Computed density, mean nearest-neighbour distance and band gap of selected crystals that contain sulfur

The table below gives the density, mean nearest-neighbour distance and band gap of 13 crystals that contain sulfur, all calculated with PBEsol+D3 in SIESTA.

| crystal | structure | density (g/cm³) | mean nearest-neighbour distance (Å) | band gap (eV) |
|---|---|---|---|---|
| KHS | P2_1/m | 1.845 | 1.8810 | 3.3 |
| RbHS | P2_1/m | 2.627 | 1.9132 | 3.1 |
| Lu2SO2 | Ima2 | 8.632 | 2.2839 | 2.2 |
| Li2S | P6_3/mmc | 1.685 | 2.2940 | 2.8 |
| LiCuS | P4_2/mmc | 4.196 | 2.3628 | 0.7 |
| Mg5CdS6 | P31m | 2.578 | 2.4502 | 3.0 |
| Mg2CdS3 | Cmc2_1 | 3.074 | 2.4531 | 2.7 |
| CdAg2SnS4 | I-42m | 5.106 | 2.4559 | 0.2 |
| MgCd5S6 | P31m | 4.478 | 2.4802 | 1.7 |
| Cd2HgS3 | I-4m2 | 6.019 | 2.4950 | 0.7 |
| Cd2TeS | P-4m2 | 5.598 | 2.5962 | 0.6 |
| Hg4Te3S | Pmm2 | 8.075 | 2.6618 | 0.0 |
| LiSbS2 | R-3m | 4.084 | 2.6709 | 0.8 |

No crystal in the table exceeds the mean nearest-neighbour distance of LiSbS2, which is 2.6709 Å, and none falls below that of KHS, which is 1.8810 Å. The band gap and the mean nearest-neighbour distance broadly move in opposite directions: where the former is larger, the latter is usually smaller. Compared with CdAg2SnS4, LiSbS2 has the larger band gap (0.8 eV against 0.2 eV) and yet the larger mean nearest-neighbour distance (2.6709 Å against 2.4559 Å). As a rule, PBEsol+D3 gives band gaps smaller than the measured values.